Below are the band gaps of 11 crystals of space group Cm that contain selenium. The calculations used HSE06@PBE as implemented in GPAW. The geometries used here come from earlier relaxations with r2SCAN. The mean atomic mass is not a calculated result. It follows directly from the formula.

```json
[
  {"crystal": "Ge2Sb2Te4Se", "mean atomic mass (u)": 109, "band gap (eV)": 0.4},
  {"crystal": "Cd6Te3SeS2", "mean atomic mass (u)": 100, "band gap (eV)": 1.2},
  {"crystal": "MgCd2Te2Se", "mean atomic mass (u)": 97, "band gap (eV)": 1.8},
  {"crystal": "Zn3CdTeSe2S", "mean atomic mass (u)": 78, "band gap (eV)": 1.7},
  {"crystal": "Zn3CdTeSeS2", "mean atomic mass (u)": 72, "band gap (eV)": 1.3},
  {"crystal": "CaMg2ZnCd2Se6", "mean atomic mass (u)": 71, "band gap (eV)": 2.4},
  {"crystal": "Zn6Se5S", "mean atomic mass (u)": 68, "band gap (eV)": 2.4},
  {"crystal": "Zn4Se3S", "mean atomic mass (u)": 66, "band gap (eV)": 2.4},
  {"crystal": "Na3Y3Se5S", "mean atomic mass (u)": 64, "band gap (eV)": 2.9},
  {"crystal": "NaYSeS", "mean atomic mass (u)": 56, "band gap (eV)": 3.1},
  {"crystal": "Mg3ZnSe2S2", "mean atomic mass (u)": 45, "band gap (eV)": 3.3}
]
```

The band gap ranges from 0.4 eV for Ge2Sb2Te4Se to 3.3 eV for Mg3ZnSe2S2. There is a tendency for the band gap to be smaller when the mean atomic mass is higher. The tendency does not hold for MgCd2Te2Se and Zn3CdTeSeS2. Although MgCd2Te2Se has a higher mean atomic mass (97 u against 72 u), its band gap of 1.8 eV is larger than the 1.3 eV of Zn3CdTeSeS2. Averaged over the 5 crystals that contain tellurium, the band gap is 1.3 eV. For the rest it is 2.8 eV. Calculations of this kind do not show whether all of these crystals can be made. Some of them exist only on paper.